**Calculated volume per atom, elastic constant C12 and Young's modulus of crystals that contain selenium**

The volume per atom, elastic constant C12 and Young's modulus of 13 crystals that contain selenium are shown below. They were computed with VASP at the PBE level.

| crystal | structure | volume per atom (Å³) | C12 (GPa) | Young's modulus (GPa) |
|---|---|---|---|---|
| Zn2Hg2SeS3 | P3m1 | 24.31 | 43.28 | 54.64 |
| Cd3HgSeS3 | P3m1 | 27.23 | 42.67 | 43.31 |
| ZnCdSe2 | P3m1 | 26.65 | 37.82 | 50.04 |
| Ba4Se3S | Pm-3m | 35.99 | 14.72 | 54.95 |
| Zn2BeSeS2 | P3m1 | 19.35 | 46.23 | 89.19 |
| CdPbSe2 | R-3m | 26.70 | 40.34 | 56.85 |
| Mg3Cd3Se5S | P3m1 | 27.71 | 38.37 | 41.86 |
| ZnHgSiSe4 | I-4 | 26.98 | 17.78 | 42.81 |
| Mg2Cd2TeSe3 | P3m1 | 30.08 | 34.25 | 38.50 |
| Zn3Cd2SeS4 | R3m | 23.17 | 44.20 | 61.79 |
| AlGeAsSe | P4/mmm | 20.35 | 50.75 | 117.21 |
| Zn2TeSe | P-4m2 | 26.49 | 21.93 | 62.83 |
| Cd3SeS2 | P3m1 | 27.29 | 39.25 | 44.23 |

Crystals with a larger volume per atom mostly have a lower elastic constant C12. Cd3HgSeS3 and Zn2TeSe are an exception. Cd3HgSeS3 has the larger volume per atom (27.23 Å³ against 26.49 Å³). Yet its elastic constant C12 is higher, at 42.67 GPa against 21.93 GPa. CdPbSe2 and Zn2TeSe have nearly the same volume per atom, 26.70 Å³ and 26.49 Å³. Their elastic constant C12 differs clearly, at 40.34 GPa and 21.93 GPa. The elastic constant C12 ranges from 14.72 GPa for Ba4Se3S to 50.75 GPa for AlGeAsSe.

Some of these crystals exist only on paper. Calculations of this kind do not show which of them can be made.